### Maximum atomic spin moments for a set of crystals that contain manganese

We calculated the maximum atomic spin moments of 10 crystals that contain manganese with PBEsol in FLEUR and give the results in the table. Unlike the other columns, the mean atomic mass comes from the formula, not from the calculations.

| crystal | structure | mean atomic mass (u) | max. spin moment of an atom (μB) |
|---|---|---|---|
| MnCoNiPt | Pmmm | 91.91 | 2.9 |
| MgMnO2 | R-3m | 27.81 | 4.4 |
| MgMnTeSe | Pmm2 | 71.45 | 4.2 |
| MnFe4Co6Ni4Pd | Fmmm | 60.82 | 2.9 |
| MnZn | CsCl type | 60.16 | 2.8 |
| MnFeNi2 | P4/mmm | 57.04 | 2.7 |
| Mn2GaPt | Pmmm | 93.67 | 3.0 |
| MnFeNi6 | Fm-3m | 57.87 | 3.1 |
| Mn3GaN | Pm-3m | 49.71 | 0.9 |
| MnW3 | Fm-3m | 151.61 | 0.8 |

Knowing the mean atomic mass of a crystal in this set says little about its maximum atomic spin moment. The maximum atomic spin moment ranges from 0.8 μB for MnW3 up to 4.4 μB for MgMnO2.

Not all of these crystals are necessarily possible to make. The calculations do not settle that, and some exist only on paper.